Calculations with PBE+D3(BJ) in SIESTA were carried out for 6 point defects in crystals that contain selenium. The table gives the resulting outward shift of the neighbours and maximum gap near the Fermi level.

| crystal | crystal structure | defect | mean outward shift of neighbours (Å) | max. gap near the Fermi level (eV) |
|---|---|---|---|---|
| Bi3SbTe4Se2 | R3m | Se vacancy (site 2 of 2), cell of 29 atoms | −0.2 | 0.26 |
| Sn2Se3S | P3m1 | S-on-Sn antisite (next to 6 Se), cell of 24 atoms | −0.1 | 0.39 |
| Cd5HgSeS5 | P3m1 | Cd vacancy (site 1 of 5), cell of 35 atoms | −0.2 | 0.81 |
| GeAsSe | – | Ge-on-As antisite, sheet, cell of 24 atoms | 0.1 | 1.12 |
| Zn3SeS2 | C222_1 | Se-on-S antisite (site 2 of 2), cell of 24 atoms | 0.1 | 1.94 |
| Mg3HgSeS3 | Pm | Se vacancy, cell of 31 atoms | −0.2 | 2.04 |

The largest maximum gap near the Fermi level in the table belongs to the Se vacancy in Mg3HgSeS3 (2.04 eV), the smallest to the Se vacancy in Bi3SbTe4Se2 (0.26 eV). In this table, the outward shift of the neighbours shows no clear dependence on the maximum gap near the Fermi level.